## Crystals of space group Pm-3m and their calculated density and volume per atom

Listed below are the density and volume per atom of 15 crystals of space group Pm-3m. The numbers come from calculations with PBEsol as the method and VASP as the code. Mean atomic masses were worked out from the formulas and do not depend on the method of calculation.

```
crystal  density (g/cm³)  volume per atom (Å³)  mean atomic mass (u)
Ba                  3.98                 57.37                   137
Bi                 10.40                 33.35                   209
Te                  6.78                 31.25                   128
Ta                 15.11                 19.88                   181
Al                  2.27                 19.77                    27
Au                 16.75                 19.53                   197
Ag                  9.27                 19.32                   108
Pt                 18.74                 17.29                   195
Ga3InC              6.65                 16.78                    67
LaRh3C             10.34                 14.77                    92
Ta4C3              14.76                 12.21                   109
Ni                  8.07                 12.07                    59
Li3HSe              2.81                 11.89                    20
Mn3SnH              8.60                 10.99                    57
B                   2.71                  6.62                    11
```

The volume per atom and the mean atomic mass move mostly in the same direction: a larger volume per atom usually goes with a higher mean atomic mass. The tendency does not hold for Al compared with Ta4C3. With 19.77 Å³ its volume per atom is larger than the 12.21 Å³ of Ta4C3, while its mean atomic mass of 27 u is lower than 109 u.